### Crystals that contain oxygen: band gap, volume per atom and Poisson's ratio

The table lists the band gap, volume per atom and Poisson's ratio of 13 crystals that contain oxygen, as calculated with vdW-DF-C09 in SIESTA.

| crystal | band gap (eV) | volume per atom (Å³) | Poisson's ratio |
|---|---|---|---|
| Sr3SiO (Pm-3m) | 0.000 | 24.9 | 0.184 |
| SnPbO2 (P4/nmm) | 0.506 | 19.0 | 0.284 |
| Sr2PbO4 (I4/mmm) | 1.099 | 16.5 | 0.273 |
| WO3 (P6/mmm) | 0.469 | 15.1 | 0.241 |
| ScAlBi2O6 (R3) | 1.707 | 13.2 | 0.334 |
| HfCdMoO6 (P312) | 2.034 | 12.6 | 0.326 |
| YGaO3 (cubic perovskite) | 2.731 | 11.1 | 0.262 |
| LuGaO3 (cubic perovskite) | 2.950 | 10.9 | 0.272 |
| IrO2 (Pa-3) | 0.000 | 9.6 | 0.304 |
| TiO2 (Pa-3) | 1.444 | 9.5 | 0.319 |
| Zn3CuO4 (Pm-3m) | 0.000 | 9.5 | 0.331 |
| ZnCu3O4 (Pm-3m) | 0.000 | 9.3 | 0.364 |
| CuO (rock salt) | 0.000 | 9.2 | 0.380 |

Where the volume per atom is larger, the Poisson's ratio is usually lower. This does not hold for ScAlBi2O6 and IrO2. The volume per atom of ScAlBi2O6 is larger, 13.2 Å³ against 9.6 Å³, while its Poisson's ratio is higher, 0.334 against 0.304. Crystals that contain copper, 3 in number, have a mean Poisson's ratio of 0.358. For the others the mean is 0.280. CuO has the highest Poisson's ratio of the table, 0.380, and Sr3SiO the lowest, 0.184.